For 6 films that contain nitrogen, we report the electron affinity, ionisation energy and minimum direct gap as obtained from calculations with r2SCAN, run in VASP. Structural relaxation was done in a separate, earlier step with PBE, and the values here were computed on the resulting structures.

```
crystal         crystal structure    film  electron affinity (eV)  ionisation energy (eV)  minimum direct gap (eV)
Ta3N5(001)                   Cmcm  15.5 Å                     3.4                     4.9                     1.72
GaN(110)              zinc blende   4.8 Å                     4.3                     5.8                     1.95
InN(11-20)               wurtzite   7.2 Å                     4.8                     5.5                     0.82
Ga2AsN(11-20)                P3m1   5.4 Å                     4.5                     5.3                     1.15
BN(11-20)                wurtzite  11.5 Å                     2.4                     6.9                     4.89
GaInAsN(11-20)               P3m1   7.4 Å                     4.5                     4.9                     0.59
```

A larger minimum direct gap mostly goes together with a smaller electron affinity in this set, with some exceptions. An example that runs the other way is GaN(110), whose minimum direct gap of 1.95 eV is larger than the 1.72 eV of Ta3N5(001), while its electron affinity, 4.3 eV, is larger than the 3.4 eV found for Ta3N5(001).